A table of density, volume per atom and formation energy for crystals that contain niobium

The table lists the density, volume per atom and formation energy of 11 crystals that contain niobium, which I calculated with PET-OMat-S in UPET. I list the mean atomic mass for reference. It comes from the formula, not from the calculations.

| crystal | structure | density (g/cm³) | mean atomic mass (u) | volume per atom (Å³) | formation energy (eV/atom) |
|---|---|---|---|---|---|
| Nb3V2CN4 | R-3m | 7.29 | 44.9 | 10.224 | −0.829 |
| Nb4VC2N3 | Cm | 7.48 | 48.9 | 10.845 | −0.787 |
| NbVCN | R3m | 6.92 | 42.5 | 10.195 | −0.737 |
| ZrTi2NbSi4 | Cmmm | 5.09 | 49.0 | 15.988 | −0.477 |
| Nb2W2As3P5 | Cm | 7.82 | 77.8 | 16.515 | −0.398 |
| NbAlRhMo | P4mm | 8.44 | 79.7 | 15.687 | −0.341 |
| TiNbGe2 | Cmmm | 7.09 | 71.5 | 16.758 | −0.332 |
| NbCrGe | P-62m | 8.07 | 72.5 | 14.912 | −0.284 |
| NbWMo | Cmcm | 12.36 | 124.2 | 16.685 | −0.052 |
| TaNbW2 | P4/mmm | 15.57 | 160.4 | 17.103 | −0.051 |
| TaNb2Cr3C6 | P-6 | 7.55 | 49.6 | 10.905 | 0.132 |

In general, where the mean atomic mass is higher, the density tends to be higher too. Compared with Nb3V2CN4, ZrTi2NbSi4 has a higher mean atomic mass (49.0 u against 44.9 u) and still a density that is lower (5.09 g/cm³ against 7.29 g/cm³).

Since density is the mean atomic mass divided by the volume per atom, ZrTi2NbSi4 can be less dense than Nb3V2CN4 despite its heavier atoms. Each atom takes up 15.988 Å³, against 10.224 Å³. I find a further exception in Nb4VC2N3 and TiNbGe2. For Nb4VC2N3 I get a mean atomic mass of 48.9 u and a density of 7.48 g/cm³, whereas TiNbGe2, with the higher mean atomic mass of 71.5 u, has a density of 7.09 g/cm³, which is lower. Although the atoms of TiNbGe2 are heavier than those of Nb4VC2N3, TiNbGe2 has the lower density. This is because its volume per atom is larger (16.758 Å³ against 10.845 Å³). Averaged over the 3 crystals that contain tungsten, the density is 11.92 g/cm³, against 7.24 g/cm³ for the rest. TaNbW2 has the highest density in the table (15.57 g/cm³), and ZrTi2NbSi4 has the lowest density (5.09 g/cm³).